# Films with (10-10) faces compared by work function, mean nearest-neighbour distance and surface energy

For 11 films with (10-10) faces, the table gives the work function, mean nearest-neighbour distance and surface energy that PBE calculations in the unnamed code yield.

| crystal | crystal structure | film | work function (eV) | mean nearest-neighbour distance (Å) | surface energy (J/m²) |
|---|---|---|---|---|---|
| MgPb(10-10) | R-3m | 9.3 Å | 3.68 | 3.05 | 0.46 |
| CaAg4Bi2(10-10) | R-3m | 4.2 Å | 3.87 | 2.88 | 0.59 |
| CrSb(10-10) | NiAs type | 3.5 Å | 4.75 | 2.68 | 0.91 |
| NbMoAs2(10-10) | P-3m1 | 14.4 Å | 4.57 | 2.54 | 1.30 |
| LiZrTa(10-10) | P6_3/mmc | 12.4 Å | 3.32 | 2.71 | 1.31 |
| NiPdSi(10-10) | P-62m | 21.2 Å | 4.71 | 2.36 | 1.71 |
| Ni(10-10) | hcp | 12.9 Å | 4.94 | 2.45 | 1.97 |
| TiTaAlC(10-10) | P-3m1 | 8.0 Å | 4.04 | 2.27 | 2.75 |
| Ni3W2Si(10-10) | P6_3/mmc | 8.2 Å | 4.73 | 2.42 | 2.84 |
| ZrTa2N3(10-10) | P-62m | 4.6 Å | 4.76 | 2.00 | 2.94 |
| Ru(10-10) | hcp | 14.0 Å | 4.79 | 2.64 | 3.03 |

The lowest surface energy belongs to MgPb(10-10) (0.46 J/m²), the highest surface energy to Ru(10-10) (3.03 J/m²). When we move to crystals whose mean nearest-neighbour distance is larger, the surface energy mostly becomes lower. The tendency does not hold for Ru(10-10) and NiPdSi(10-10). Although Ru(10-10) has a larger mean nearest-neighbour distance (2.64 Å against 2.36 Å), its surface energy is higher than that of NiPdSi(10-10) (3.03 J/m² against 1.71 J/m²). CrSb(10-10) and Ru(10-10) have nearly the same mean nearest-neighbour distance (2.68 Å and 2.64 Å) but clearly different surface energies (0.91 J/m² and 3.03 J/m²).